## Calculated maximum atomic spin moments for crystals that contain hafnium

This table reports the maximum atomic spin moments of 7 crystals that contain hafnium, calculated with PW91 using VASP. Structural relaxation had been carried out separately with PBEsol, prior to the calculations reported here. As for the mean atomic mass, it is fixed by the formula and does not depend on the calculations.

| crystal | structure | mean atomic mass (u) | max. spin moment of an atom (μB) |
|---|---|---|---|
| HfTi2VO8 | P-1 | 37.8 | 0.889 |
| Hf3VO8 | C2/m | 59.5 | 0.967 |
| HfCoNiSi2 | I-4m2 | 70.5 | 0.084 |
| Hf2TiRuO8 | C222 | 52.8 | 1.422 |
| HfTiV2O8 | C222 | 38.0 | 0.933 |
| HfVO4 | I-4m2 | 48.9 | 0.972 |
| ZrHfCr2C2N2 | P3m1 | 53.2 | 1.633 |

For these entries, knowing the mean atomic mass does not allow the maximum atomic spin moment to be judged in any clear way. The smallest maximum atomic spin moment is found for HfCoNiSi2 (0.084 μB), the largest maximum atomic spin moment for ZrHfCr2C2N2 (1.633 μB).